Calculated values of the electron affinity and ionisation energy are reported for 6 films with (110) faces. GPAW was used throughout, with LDA as the method. The atomic positions and cell parameters had been optimized with HSE06 before these calculations were performed.

| crystal | crystal structure | film | electron affinity (eV) | ionisation energy (eV) |
|---|---|---|---|---|
| SiN2(110) | Pa-3 | 7.9 Å | 5.2 | 5.787 |
| Cs4TlCl5(110) | I4 | 7.6 Å | 1.5 | 5.282 |
| Pb3TeSe2(110) | P2/m | 7.6 Å | 4.2 | 4.871 |
| MgVO3(110) | Cmcm | 4.7 Å | 3.9 | 4.767 |
| Ga2GeTe(110) | I-42d | 16.8 Å | 4.3 | 4.763 |
| In2GeTe(110) | I-42d | 9.0 Å | 3.9 | 4.707 |

The smallest electron affinity is obtained for Cs4TlCl5(110), with 1.5 eV, and the largest for SiN2(110), with 5.2 eV. When the ionisation energy is compared with the electron affinity, no clear pattern emerges.